Using GPAW 26.7.0 with HSE06@PBE, the minimum direct gaps were calculated for 12 crystals that contain potassium. The table shows the results. The crystal structures were relaxed beforehand with PBEsol, a different method from the one used for these values. Mean atomic masses come straight from the formula, not from the calculations.

| crystal | structure | minimum direct gap (eV) | mean atomic mass (u) |
|---|---|---|---|
| KNaSe | half-Heusler | 2.96 | 47.0 |
| K2PdF6 | Fm-3m | 4.42 | 33.2 |
| K2TaNbO6 | Pm | 4.05 | 44.8 |
| KSrHfBiO6 | F-43m | 3.43 | 61.0 |
| K2BaS2 | P-3m1 | 3.83 | 55.9 |
| K2H2SO | Pm | 4.72 | 21.4 |
| K2SeI3Br3 | R3m | 1.95 | 86.4 |
| K2NaBiF6 | P4/mmm | 4.50 | 42.4 |
| KNbF6 | P4_2/mcm | 8.24 | 30.7 |
| KYCd2Cl8 | Cm | 4.60 | 53.0 |
| K3As | Fm-3m | 1.35 | 48.1 |
| KAuF6 | R-3m | 4.49 | 43.8 |

In most cases, a crystal with a higher mean atomic mass has a smaller minimum direct gap. Against this tendency, KSrHfBiO6 has a higher mean atomic mass than K3As (61.0 u against 48.1 u) and still a larger minimum direct gap (3.43 eV against 1.35 eV). For the minimum direct gap, the extremes are KNbF6 at 8.24 eV and K3As at 1.35 eV. Splitting the table, the 4 crystals that contain fluorine give a mean minimum direct gap of 5.41 eV and the remaining ones 3.36 eV.